# Crystals of four elements: net spin moments per atom

We calculated the net spin moments per atom of 11 crystals of four elements with PBEsol, using VASP, and list them in the table. The mean atomic mass needs no calculation of the crystal, since it follows from the formula alone.

```
crystal,net moment per atom (μB),mean atomic mass (u)
AlGaOs4O8 (F-43m),0.186,70
NdAuSO (P4/nmm),0.748,97
CoCu2SnSe4 (I-42m),0.305,78
Cs3Ti2CrF12 (Amm2),0.278,43
NaTiV2O6 (Cm),0.300,27
La2MgMnO6 (R-3),0.300,45
Mn2AlCo4Ge (P4/mmm),1.125,56
NaCr2CuF8 (Immm),0.500,29
Cu2H3IO3 (R-3m),0.099,34
HfTiTa2O8 (C222),0.107,60
ZrFe6Si5Ge (P-6m2),0.561,49
```

Knowing the mean atomic mass of one of these crystals tells us little about its net spin moment per atom. Of the crystals in the table, Mn2AlCo4Ge has the largest net spin moment per atom, at 1.125 μB, while Cu2H3IO3 has the smallest, at 0.099 μB.